This table holds calculated elastic constant C33, mean nearest-neighbour distance, estimated Vickers hardness and band gap for 18 crystals that contain arsenic. The method is r2SCAN, and the program is VASP.

| crystal | C33 (GPa) | mean nearest-neighbour distance (Å) | estimated Vickers hardness (GPa) | band gap (eV) |
|---|---|---|---|---|
| Al4SbAsP2 (P-42m) | 117 | 2.44 | 6.7 | 0.890 |
| Al3SbAsP (P3m1) | 147 | 2.45 | 6.3 | 0.792 |
| Al4SbAs2P (P-42m) | 113 | 2.45 | 6.4 | 0.952 |
| Al3As2N (I-4m2) | 127 | 2.21 | 8.5 | 0.657 |
| AlIn3As3N (P3m1) | 144 | 2.40 | 4.7 | 0.000 |
| In2AsN (P-4m2) | 108 | 2.33 | 4.9 | 0.000 |
| Ga3AsP2 (I-4m2) | 133 | 2.38 | 7.7 | 1.745 |
| Ga5BAs6 (P3m1) | 175 | 2.35 | 7.6 | 0.185 |
| Al3AsPN (P3m1) | 234 | 2.15 | 6.9 | 0.000 |
| AlBAs2 (P-4m2) | 199 | 2.22 | 10.3 | 0.955 |
| In6SbAs5 (P3m1) | 104 | 2.66 | 4.0 | 0.000 |
| In2AsP (P-4m2) | 91 | 2.59 | 4.9 | 0.524 |
| AlGa5As6 (P3m1) | 156 | 2.45 | 7.2 | 1.073 |
| Al2InAs3 (P3m1) | 140 | 2.48 | 5.8 | 1.375 |
| AlGa4As5 (I-4) | 117 | 2.45 | 7.1 | 1.282 |
| Ga2InAs3 (P3m1) | 138 | 2.48 | 5.8 | 0.273 |
| In2SbAs (R3m) | 94 | 2.70 | 3.7 | 0.000 |
| In4AsP3 (I-42m) | 94 | 2.57 | 5.0 | 0.790 |

Crystals with a larger mean nearest-neighbour distance mostly have a lower estimated Vickers hardness. Against this tendency, the mean nearest-neighbour distance of AlGa5As6 exceeds that of In2AsN (2.45 Å against 2.33 Å), while its estimated Vickers hardness is higher: 7.2 GPa against 4.9 GPa. Of all entries, AlBAs2 has the highest estimated Vickers hardness (10.3 GPa) and In2SbAs the lowest (3.7 GPa). In2AsN and Ga5BAs6 have nearly the same mean nearest-neighbour distance (2.33 Å and 2.35 Å) but clearly different estimated Vickers hardnesses (4.9 GPa and 7.6 GPa). Mean estimated Vickers hardness: 4.8 GPa for the 8 crystals that contain indium, 7.5 GPa for the rest.